# Crystals that contain gallium: band gaps

For 8 crystals that contain gallium, the band gaps shown below come from calculations with WC, run in GPAW. These values rest on structures that had already been relaxed with a different method, PBEsol. Unlike the other columns, the mean atomic mass needs no calculation, since the formula alone fixes it.

```
crystal	structure	mean atomic mass (u)	band gap (eV)
Ga2In2Bi3Sb	Pm	139.7	0.00
Cr3Ga	Pm-3n	56.4	0.00
GaCo4Ru3	P4/mmm	76.1	0.00
GaBSb2	P3m1	81.0	0.00
YGaN2	P-4m2	46.7	0.36
AlGa3SbAsP2	Pmm2	61.8	0.48
Lu2AlGaO6	Cm	54.3	3.13
LiGaO2	R-3m	27.2	4.00
```

By and large, the higher the mean atomic mass, the smaller the band gap. Not every pair fits. With a mean atomic mass of 61.8 u, AlGa3SbAsP2 is ahead of Cr3Ga at 56.4 u, but its band gap of 0.48 eV is larger than the 0.00 eV of Cr3Ga.